Table of volume per atom and density: crystals that contain gallium

Using SIESTA at the PBEsol+D3(BJ) level, I obtained the volume per atom and density of 9 crystals that contain gallium, as listed below. I did not calculate the mean atomic mass. It is fixed by the chemical formula alone.

| crystal | structure | volume per atom (Å³) | density (g/cm³) | mean atomic mass (u) |
|---|---|---|---|---|
| GaIn3N4 | Pm | 14.4 | 6.8 | 58.78 |
| Ga3P2N | P3m1 | 17.0 | 4.6 | 47.52 |
| Ga2In2TeSe3 | Pm | 27.2 | 5.6 | 91.70 |
| AlGa3P4 | P-43m | 20.0 | 3.7 | 45.01 |
| Ga2O3 | Cmcm | 9.2 | 6.8 | 37.49 |
| Al4GaAs3P2 | I-4m2 | 21.7 | 3.6 | 46.44 |
| GaInO3 | R3c | 11.0 | 7.0 | 46.51 |
| Ga2O3 | R-3c | 9.7 | 6.4 | 37.49 |
| AlGaS3 | R-3 | 17.4 | 3.7 | 38.58 |

Crystals with a higher density mostly have a smaller volume per atom. I note an exception in Ga2In2TeSe3 and AlGaS3: Ga2In2TeSe3 has the higher density (5.6 g/cm³, against 3.7 g/cm³ for AlGaS3), while its volume per atom of 27.2 Å³ is larger than the 17.4 Å³ of AlGaS3. Ga2In2TeSe3 is denser than AlGaS3 although it has the larger volume per atom, because its atoms are heavier on average: 91.70 u against 38.58 u. The 3 crystals that contain oxygen have a mean volume per atom of 10.0 Å³. For the others the mean is 19.6 Å³. In this table Ga2In2TeSe3 has the largest volume per atom, 27.2 Å³, and Ga2O3 (Cmcm) the smallest, 9.2 Å³.